Calculated longitudinal speed of sound, Young's modulus and maximum atomic spin moment of crystals that contain manganese

For 14 crystals that contain manganese, we calculated longitudinal speed of sound, Young's modulus and maximum atomic spin moment with r2SCAN, using GPAW. The results are given in the following table.

| crystal | structure | longitudinal speed of sound (km/s) | Young's modulus (GPa) | max. spin moment of an atom (μB) |
|---|---|---|---|---|
| MnCo2Ge | Heusler | 6.380 | 277.31 | 3.15 |
| MnAl2 | P4/mmm | 7.111 | 169.11 | 2.17 |
| Sc3MnS4 | Pm-3m | 6.870 | 143.45 | 4.13 |
| MnPt3 | Cu3Au type | 4.406 | 238.13 | 3.96 |
| Li6MnCl8 | Fm-3m | 5.030 | 50.17 | 4.42 |
| ScMnS2 | P4/mmm | 6.434 | 124.06 | 4.19 |
| MnIn2 | P4/mmm | 3.737 | 82.28 | 3.51 |
| MnGa2 | P4/mmm | 5.116 | 144.05 | 2.41 |
| MnS | rock salt | 5.770 | 109.79 | 4.40 |
| MnCo2Si | Heusler | 7.339 | 325.68 | 3.08 |
| KMnAs | P4/nmm | 3.904 | 50.76 | 4.03 |
| MnGaCo2 | Heusler | 6.131 | 259.65 | 2.91 |
| MnBeSe2 | P-4m2 | 4.828 | 70.14 | 4.31 |
| MnAg3 | Cu3Au type | 3.936 | 84.43 | 4.25 |

Among these crystals, MnCo2Si has the highest Young's modulus (325.68 GPa), while Li6MnCl8 has the lowest (50.17 GPa). When the crystals are compared pairwise, the one with the higher Young's modulus mostly has the smaller maximum atomic spin moment. Not every pair follows the rule. For MnS the Young's modulus is 109.79 GPa and for KMnAs it is 50.76 GPa, yet the maximum atomic spin moment of MnS (4.40 μB) is larger than that of KMnAs (4.03 μB). The same kind of deviation is seen between MnCo2Ge and MnAl2. The Young's modulus of MnCo2Ge is higher than that of MnAl2 (277.31 GPa and 169.11 GPa), and yet the maximum atomic spin moment of MnCo2Ge is larger, at 3.15 μB against 2.17 μB. The series MnAl2 169.11 GPa, MnGa2 144.05 GPa, MnIn2 82.28 GPa replaces one element by the next one down the same group, and the Young's modulus decreases with every step. The mean Young's modulus is 115.12 GPa for the crystals outside the group of 3 that contain cobalt, and 287.55 GPa within that group.